### The band gaps of crystals of space group P-62c

Using r2SCAN in VASP 6.6.1, we calculated the band gaps of 6 crystals of space group P-62c, and the results are collected in the table below. Each structure had first been relaxed with PBE, a separate method from that used for the calculations themselves. Mean atomic masses come straight from the formulae rather than from the calculations.

```
crystal   mean atomic mass (u)  band gap (eV)
TaW2N3                   98.44            0.0
Pd6SiGe2                 90.21            0.0
Ta2NbN3                  82.80            0.0
Be3PbO4                  37.28            3.7
BaBe3O4                  28.55            4.7
CaBe3O4                  16.39            4.3
```

Where the band gap is larger, the mean atomic mass is usually lower. The trend is not without exceptions. The band gap of BaBe3O4 is larger than that of CaBe3O4, 4.7 eV compared with 4.3 eV, but the mean atomic mass of BaBe3O4 is higher: 28.55 u against 16.39 u.